Table of lattice parameter b, lattice parameter a and maximum zone-centre phonon frequency without LO shift for crystals of space group C222 that contain oxygen

The 7 crystals of space group C222 that contain oxygen in the table come with their lattice parameter b, lattice parameter a and maximum zone-centre phonon frequency without LO shift. These are rigid-ion Morse results from LAMMPS. The mean atomic mass is not a calculated result. It follows from the formula.

| crystal | b (Å) | a (Å) | max. phonon at Γ, no LO shift (cm⁻¹) | mean atomic mass (u) |
|---|---|---|---|---|
| Ge2SnO6 | 10.103 | 5.460 | 1036.8 | 40.00 |
| Zr2GeO6 | 10.039 | 6.324 | 1044.2 | 39.01 |
| ZrGe2O6 | 10.444 | 5.468 | 1058.2 | 36.94 |
| Ti2SnO6 | 10.239 | 5.661 | 947.1 | 34.49 |
| TiGe2O6 | 9.631 | 5.443 | 1038.3 | 32.12 |
| Ti2GeO6 | 9.552 | 5.629 | 1005.7 | 29.37 |
| Si2GeO6 | 9.149 | 5.099 | 1077.6 | 24.98 |

- A higher mean atomic mass mostly goes with a larger lattice parameter b here.
- Ge2SnO6 and ZrGe2O6 go against this tendency. Ge2SnO6 has the higher mean atomic mass (40.00 u against 36.94 u), but its lattice parameter b is smaller (10.103 Å against 10.444 Å).
- The lattice parameter b ranges from 9.149 Å for Si2GeO6 to 10.444 Å for ZrGe2O6.